Using the unnamed code, PBEsol calculations were carried out for 12 crystals of three elements. The table holds their calculated Drude plasma energy and minimum optical phonon frequency.

\begin{tabular}{lrrr}
\hline
crystal & structure & Drude plasma energy (eV) & min. optical phonon at Γ (cm⁻¹) \\
\hline
TaSiN2 & P3m1 & 3.1 & 189 \\
AlCu2Mo & F-43m & 3.9 & 171 \\
NbNiGe & P6\_3mc & 2.5 & 140 \\
ZrHfAl4 & F-43m & 1.7 & 130 \\
Sc2GeTe & R-3m & 2.8 & 127 \\
AlRu2Mo & P4/mmm & 4.7 & 116 \\
TiAlNi2 & Heusler & 4.3 & 116 \\
Ti2Ru3W & P4/mmm & 4.9 & 103 \\
InAuPd2 & P-3m1 & 5.9 & 67 \\
ZnInSb & P4/nmm & 5.8 & 41 \\
TiSiC & Cmmm & 5.1 & -216 \\
TaNbN2 & P4/mmm & 10.2 & -248 \\
\hline
\end{tabular}

The Drude plasma energy mostly fell as the minimum optical phonon frequency rose across the table. TaSiN2 (minimum optical phonon frequency 189 cm⁻¹, Drude plasma energy 3.1 eV) and ZrHfAl4 (minimum optical phonon frequency 130 cm⁻¹, Drude plasma energy 1.7 eV) did not fit: the crystal with the higher minimum optical phonon frequency had the higher Drude plasma energy. Likewise, AlCu2Mo showed the higher minimum optical phonon frequency (171 cm⁻¹, compared with 127 cm⁻¹ for Sc2GeTe), while its Drude plasma energy was higher (3.9 eV, compared with 2.8 eV). The highest minimum optical phonon frequency in the table belonged to TaSiN2 (189 cm⁻¹), the lowest to TaNbN2 (-248 cm⁻¹). In the phonon table, imaginary frequencies were recorded as negative numbers. Where one appeared, the structure was not stable in this form.